**Calculated maximum atomic spin moment and distance to the site's neighbours of point defects in crystals that contain oxygen**

Using VASP 6.6.1 with PBEsol, we calculated the maximum atomic spin moment and distance to the site's neighbours of 19 point defects in crystals that contain oxygen. The table summarizes the values.

```
crystal,crystal structure,defect,max. spin moment of an atom (μB),mean distance to neighbours (Å)
ScBO3,R-3c,12.5% Sn,0.353,2.23
AlAgO2,P6_3/mmc,"12.5% Hg, +1% biaxial strain in the (0001) plane",0.200,2.17
ZnI2O6,P2_1,12.5% Si,0.167,1.63
LaYO3,P-3m1,16.7% Ba,0.106,2.57
CrNiO4,Cmcm,25% Nb,1.279,1.84
TiGeO3,–,"Li-doped, sheet, cell of 30 atoms",0.299,1.91
Ba3HfTi2O9,Amm2,11.1% N,0.515,2.01
TiSi2O6,C222,16.7% N,0.518,1.68
LaYAl2O6,R32,"Hg-doped, cell of 40 atoms",0.199,2.19
TiZnO3,R3c,"Bi-doped, cell of 40 atoms",0.156,2.15
Al2RuBiO6,R3,12.5% Mn,2.731,1.98
Mg4Zn3O7,R3m,8.33% Ag,0.378,2.26
Mg4ZnO5,C2/m,25% Li,0.271,2.15
K3TaNb2O9,Cm,11.1% N,0.497,2.04
K2TaNbO6,Amm2,"N-doped, cell of 30 atoms",0.455,2.02
MgFe2SnO6,R3,"Au-doped, cell of 40 atoms",3.682,2.23
MgZnCdO3,P2_1/m,"Cu-doped, cell of 24 atoms",0.543,2.22
ZnSiO3,R3m,4.76% N,0.462,1.81
Li3TaO4,I-43m,"Zn-doped, cell of 32 atoms",0.362,2.14
```

No consistent pattern links the distance to the site's neighbours to the maximum atomic spin moment here. Two crystals with nearly equal distance to the site's neighbours are Mg4Zn3O7 with 8.33% Ag (2.26 Å) and Au-doped MgFe2SnO6 (2.23 Å). Their maximum atomic spin moment still differs clearly: 0.378 μB for Mg4Zn3O7 with 8.33% Ag, 3.682 μB for Au-doped MgFe2SnO6.